The effective electron mass, formation energy and band gap of 10 crystals that contain cadmium were obtained from HSE06 calculations performed with VASP and are collected in the table. The column for the mean atomic mass is given by the formula and does not depend on the calculations. The possibility of making all of these crystals is not shown by these calculations, and some of the crystals exist only on paper.

| crystal | mean atomic mass (u) | electron mass (mₑ) | formation energy (eV/atom) | band gap (eV) |
|---|---|---|---|---|
| CsCdF3 (cubic perovskite) | 60.46 | 0.42 | -2.569 | 5.331 |
| CdSiP2 (I-42d) | 50.61 | 0.33 | -0.266 | 2.036 |
| MgCdO2 (R3m) | 42.18 | 0.28 | -1.829 | 2.180 |
| HfCd2Cu4SnS8 (Amm2) | 64.54 | 0.23 | -0.707 | 1.695 |
| Cd4SiGeO8 (P2/m) | 48.45 | 0.23 | -1.536 | 2.432 |
| MgZnCd2Te4 (Pm) | 103.11 | 0.13 | -0.694 | 1.944 |
| Al2GaCd3As3Se3 (Cm) | 76.88 | 0.10 | -0.640 | 1.686 |
| Al2GaCd3Sb3Te3 (Cm) | 100.75 | 0.08 | -0.401 | 1.325 |
| CdAg2SnTe4 (I-42m) | 119.66 | 0.07 | -0.323 | 0.614 |
| GaCdSbSe (R3m) | 95.72 | 0.07 | -0.490 | 0.888 |

A larger band gap is, in most cases, accompanied by a larger effective electron mass. A departure from this tendency is seen for Cd4SiGeO8 and CdSiP2. Although the band gap of Cd4SiGeO8 (2.432 eV) is larger than that of CdSiP2 (2.036 eV), its effective electron mass is smaller, at 0.23 mₑ against 0.33 mₑ.